### Films that contain aluminium: electron affinity and minimum direct gap

Below are electron affinity and minimum direct gap of 15 films that contain aluminium. All values were calculated with HSE06 using VASP. The calculations used structures previously relaxed with PBE.

```
crystal           crystal structure    film  electron affinity (eV)  minimum direct gap (eV)
ScAlO3(100)                    C2/m  12.5 Å                   1.529                    6.261
CaLaAlO4(100)                  I4mm   9.3 Å                   1.565                    3.851
Al3PN2(110)                  Cmc2_1  10.1 Å                   3.044                    3.508
ScAlN2(11-20)                  P3m1   6.7 Å                   1.841                    3.212
ZnAlInS4(11-20)                 R3m   4.0 Å                   3.879                    2.701
AlGa2N3(11-20)                 P3m1   4.8 Å                   3.765                    2.507
AlInP2(11-20)                   R3m  16.2 Å                   3.889                    2.293
Al5AsP4(11-20)                  R3m   7.8 Å                   4.087                    2.218
AlInAsP(11-20)                  R3m   8.2 Å                   3.708                    2.176
InAlN2(11-20)                  P3m1   6.7 Å                   3.960                    2.130
AlB2AsP2(11-20)                P3m1   7.0 Å                   4.378                    1.580
AlGa2As2N(010)                 Imm2   3.8 Å                   3.451                    1.524
AlGaInAs3(11-20)               P3m1   6.3 Å                   4.506                    1.278
GaAlAs2(11-20)                  R3m   6.1 Å                   4.687                    1.104
Al3SbAs2(100)                 I-4m2   6.3 Å                   4.856                    0.923
```

A larger minimum direct gap tends to go with a smaller electron affinity in this set. Counterexample: AlInP2(11-20), minimum direct gap 2.293 eV, electron affinity 3.889 eV, against AlGa2As2N(010), minimum direct gap 1.524 eV, electron affinity 3.451 eV. The minimum direct gap is larger for AlInP2(11-20), the electron affinity larger. 7 entries contain arsenic. Their electron affinity averages 4.239 eV, compared with 2.934 eV for the others.